Data on crystals that contain gallium: density of states near the Fermi level and mean nearest-neighbour distance

For 6 crystals that contain gallium, the density of states near the Fermi level and mean nearest-neighbour distance given here were obtained from HSE12s calculations carried out with the unnamed plane-wave code.

| crystal | structure | DOS within 0.2 eV of the Fermi level (states/eV per atom) | mean nearest-neighbour distance (Å) |
|---|---|---|---|
| BaGa2 | P6/mmm | 0.501 | 2.9226 |
| BaGa3Pt | I4mm | 0.415 | 2.7287 |
| SrGa3Pt | I4mm | 0.343 | 2.6707 |
| LaGa3Pt | I4mm | 0.351 | 2.6321 |
| MgGa3Pt | I4mm | 0.262 | 2.5924 |
| Al4GaIr5 | P4/mmm | 0.180 | 2.5817 |

There is a general tendency for the mean nearest-neighbour distance to be larger in crystals whose density of states near the Fermi level is higher. This is not without exceptions. LaGa3Pt, whose density of states near the Fermi level of 0.351 states/eV per atom is higher than that of SrGa3Pt (0.343 states/eV per atom), has a mean nearest-neighbour distance of 2.6321 Å, which is smaller than the 2.6707 Å of SrGa3Pt. The density of states near the Fermi level is highest for BaGa2, at 0.501 states/eV per atom, and lowest for Al4GaIr5, at 0.180 states/eV per atom.